## Point defects in crystals that contain zinc: gap between filled and empty levels and defect formation energy

We calculated the gap between filled and empty levels and defect formation energy of 15 point defects in crystals that contain zinc with PBE, using GPAW 26.7.0. The results are collected in the table.

| crystal | crystal structure | defect | gap between filled and empty levels (eV) | defect formation energy (eV) |
|---|---|---|---|---|
| Zn3Cd3Se2S4 | P3m1 | S-on-Se antisite (next to 1 Cd and 3 Zn), cell of 36 atoms | 0.646 | -0.095 |
| ZnCdTe2 | R3m | Te vacancy (next to 3 Cd and 1 Zn), cell of 27 atoms | 1.177 | 2.138 |
| MgZnO2 | Pmn2_1 | Zn vacancy, +0.8% biaxial strain in the (001) plane, cell of 31 atoms | 0.000 | 5.725 |
| ZnS | R3m | O interstitial, cell of 25 atoms | 1.933 | 0.348 |
| MgZn3O4 | R3m | Zn interstitial, cell of 33 atoms | 0.000 | 3.680 |
| ZnTe | Imm2 | Te vacancy, −3% biaxial strain in the (110) plane, cell of 31 atoms | 1.542 | 2.697 |
| Zn5CdSeS5 | P3m1 | S vacancy (site 1 of 5), cell of 35 atoms | 1.383 | 3.576 |
| KZnP | P6_3/mmc | K vacancy, −1% biaxial strain in the (0001) plane, cell of 23 atoms | 0.000 | 1.618 |
| Mg2ZnO3 | P-3m1 | Mg-on-Zn antisite, cell of 24 atoms | 3.138 | -2.841 |
| ZnCd3O4 | P-43m | Cd vacancy, cell of 31 atoms | 0.000 | 4.609 |
| Zn5TeSeS3 | R3m | Te-on-S antisite (site 2 of 3), cell of 30 atoms | 0.361 | 0.845 |
| Zn2Cd3SeS4 | R3m | Zn vacancy (next to 3 S and 1 Se), cell of 29 atoms | 0.000 | 3.541 |
| ZnCdSeS | P3m1 | Cd vacancy (site 1 of 3), cell of 35 atoms | 0.000 | 2.877 |
| MgZn2O3 | Cmc2_1 | Mg vacancy, cell of 23 atoms | 0.000 | 7.917 |
| ZnH2O2 | – | H vacancy, sheet, cell of 34 atoms | 0.139 | 2.686 |

Although their defect formation energies were close, 3.576 eV for the S vacancy in Zn5CdSeS5 and 3.541 eV for the Zn vacancy in Zn2Cd3SeS4, the gap between filled and empty levels differed clearly: 1.383 eV against 0.000 eV. On the whole, the gap between filled and empty levels tended to be smaller where the defect formation energy was higher. An exception to this was found in the S vacancy in Zn5CdSeS5 compared with the K vacancy in KZnP: 3.576 eV against 1.618 eV for the defect formation energy, which is higher for the S vacancy in Zn5CdSeS5, but 1.383 eV against 0.000 eV for the gap between filled and empty levels, which is larger for the S vacancy in Zn5CdSeS5.

The energies listed are for neutral defects, taking the pure elements as the source and sink of atoms.